**Summary of mean nearest-neighbour distance and density for crystals of space group P-4m2**

Using VASP 6.6.1 with PBEsol, we calculated the mean nearest-neighbour distance and density of 17 crystals of space group P-4m2. The table summarizes the values. Unlike the other columns, the mean atomic mass comes from the formula alone, not from the calculations.

| crystal | mean nearest-neighbour distance (Å) | mean atomic mass (u) | density (g/cm³) |
|---|---|---|---|
| CsBaInP2 | 3.06 | 89 | 3.657 |
| RbBaInP2 | 3.04 | 80 | 3.400 |
| KBaInP2 | 3.02 | 71 | 3.125 |
| CaAlIn | 2.99 | 61 | 4.291 |
| Mg3CdTe4 | 2.79 | 87 | 4.298 |
| Ni3Pt3Pb2 | 2.75 | 147 | 16.090 |
| Al4Bi2SbAs | 2.63 | 90 | 5.206 |
| YTaS4 | 2.54 | 66 | 5.413 |
| Hf2Ni2SiPb | 2.54 | 118 | 11.336 |
| Ce4MnFe3Si4 | 2.50 | 75 | 7.053 |
| CrFe2Co2Ni7 | 2.45 | 58 | 9.091 |
| V2Co2SiGe | 2.33 | 53 | 6.745 |
| GaCuS2 | 2.27 | 49 | 4.486 |
| NaCuSnN2 | 2.24 | 47 | 5.010 |
| SiGe2C | 2.14 | 46 | 4.727 |
| InSbO4 | 2.06 | 50 | 7.299 |
| Mg2Co3Ni3C2 | 2.02 | 43 | 6.715 |

In most cases, a larger mean nearest-neighbour distance goes together with a higher mean atomic mass. One exception: KBaInP2 has a larger mean nearest-neighbour distance than Hf2Ni2SiPb (3.02 Å against 2.54 Å), while the mean atomic mass of KBaInP2 is lower (71 u against 118 u).